**Table of volume per atom and density for crystals that contain germanium**

This table lists the volume per atom and density of 7 crystals that contain germanium, which I calculated with r2SCAN in VASP 6.6.1. The mean atomic mass is not a result of the calculations. It follows directly from each formula.

```json
[
  {"crystal": "Si10GeSn5", "structure": "P2", "volume per atom (Å³)": 24.403, "mean atomic mass (u)": 59.2, "density (g/cm³)": 4.03},
  {"crystal": "Ti2AlSi2Ge", "structure": "C2", "volume per atom (Å³)": 15.043, "mean atomic mass (u)": 41.9, "density (g/cm³)": 4.63},
  {"crystal": "MgAg2GeSe4", "structure": "Aem2", "volume per atom (Å³)": 26.157, "mean atomic mass (u)": 78.6, "density (g/cm³)": 4.99},
  {"crystal": "TiCu4GeSe6", "structure": "Cm", "volume per atom (Å³)": 21.602, "mean atomic mass (u)": 70.7, "density (g/cm³)": 5.44},
  {"crystal": "Si4GeSnPbC5", "structure": "Cm", "volume per atom (Å³)": 13.838, "mean atomic mass (u)": 47.6, "density (g/cm³)": 5.71},
  {"crystal": "Ti4Ni4Si3Ge", "structure": "Pm", "volume per atom (Å³)": 13.165, "mean atomic mass (u)": 48.6, "density (g/cm³)": 6.13},
  {"crystal": "GeSnN2", "structure": "Ima2", "volume per atom (Å³)": 13.940, "mean atomic mass (u)": 54.8, "density (g/cm³)": 6.53}
]
```

The volume per atom is largest for MgAg2GeSe4, at 26.157 Å³, and smallest for Ti4Ni4Si3Ge, at 13.165 Å³. Most crystals with a larger volume per atom come out with a lower density. Compare MgAg2GeSe4 with Si10GeSn5. With 26.157 Å³ against 24.403 Å³, MgAg2GeSe4 has a larger volume per atom, yet its density of 4.99 g/cm³ is higher than the 4.03 g/cm³ of Si10GeSn5. MgAg2GeSe4 is the denser of the two even though its volume per atom is larger. The reason is that its atoms are heavier on average, 78.6 u against 59.2 u for Si10GeSn5, and density is the mean atomic mass divided by the volume per atom.